A comparison of point defects in crystals that contain aluminium by density of states near the Fermi level, maximum shift of a host atom, outward shift of the neighbours and defect formation energy

In the table I have put together the density of states near the Fermi level, maximum shift of a host atom, outward shift of the neighbours and defect formation energy of 17 point defects in crystals that contain aluminium. I calculated every value myself in the unnamed code at the PBE level.

\begin{tabular}{lrrrrrr}
\hline
crystal & crystal structure & defect & DOS within 0.4 eV of the Fermi level (states/eV per atom) & max. shift of a host atom (Å) & mean outward shift of neighbours (Å) & defect formation energy (eV) \\
\hline
Ti2AlGa & Pmmm & Ti vacancy, cell of 31 atoms & 0.845 & 0.1 & 0.0 & 1.7 \\
Al2Fe3Mo3C2 & P-4m2 & Mo-on-Fe antisite (10-fold site), cell of 30 atoms & 0.799 & 0.1 & 0.1 & 0.5 \\
TiAlWC & R3m & C vacancy, cell of 27 atoms & 0.627 & 0.1 & 0.0 & 2.0 \\
AlNi & R-3m & Ni-on-Al antisite, +1.6\% biaxial strain in the (0001) plane, cell of 32 atoms & 0.566 & 0.1 & 0.0 & 1.3 \\
TiAl4W & Amm2 & Ti vacancy, cell of 35 atoms & 0.557 & 0.1 & 0.0 & 1.8 \\
Al2Mo & P4/mmm & Al vacancy, +0.75\% biaxial strain in the (001) plane, cell of 47 atoms & 0.516 & 0.0 & 0.0 & 3.2 \\
Y2AlSi2 & Immm & Al vacancy, cell of 34 atoms & 0.511 & 0.1 & -0.1 & 2.0 \\
Al4Ni3 & C2/m & Ni vacancy (8-fold site), cell of 34 atoms & 0.496 & 0.1 & 0.0 & 0.5 \\
Nb2AlC & P6\_3/mmc & C vacancy, cell of 31 atoms & 0.439 & 0.0 & 0.0 & 2.5 \\
Li3Al2Pd3 & Pmm2 & Li-on-Al antisite (site 2 of 2), cell of 32 atoms & 0.393 & 0.3 & 0.0 & 0.5 \\
Al2Ir & P4/mmm & Ir vacancy, cell of 23 atoms & 0.362 & 0.1 & 0.0 & 2.5 \\
Zn3Al5Au4 & P-42m & Au-on-Zn antisite (next to 2 Al, 4 Au and 4 Zn), cell of 24 atoms & 0.338 & 0.1 & 0.0 & 0.3 \\
TiNbAl6 & Cmmm & Nb-on-Ti antisite, cell of 48 atoms & 0.310 & 0.0 & 0.0 & -0.1 \\
Al2AsP & R-3m & Al-on-P antisite, cell of 52 atoms & 0.298 & 0.3 & 0.3 & 1.8 \\
MgAlAu2 & P6\_3/mmc & Al vacancy, cell of 31 atoms & 0.260 & 0.1 & 0.0 & 1.3 \\
NbAl10Mo & R-3 & Mo-on-Nb antisite, cell of 48 atoms & 0.228 & 0.0 & 0.0 & 0.1 \\
AlBSb2 & R3m & Sb vacancy (next to 1 Al and 3 B), cell of 27 atoms & 0.217 & 0.6 & 0.2 & 3.3 \\
\hline
\end{tabular}

The maximum shift of a host atom and the defect formation energy do not seem to be related in any clear way here. The defect formation energy ranges from -0.1 eV for the Nb-on-Ti antisite in TiNbAl6 to 3.3 eV for the Sb vacancy in AlBSb2.

The defects are neutral, and their energies are for atoms exchanged with the pure elements.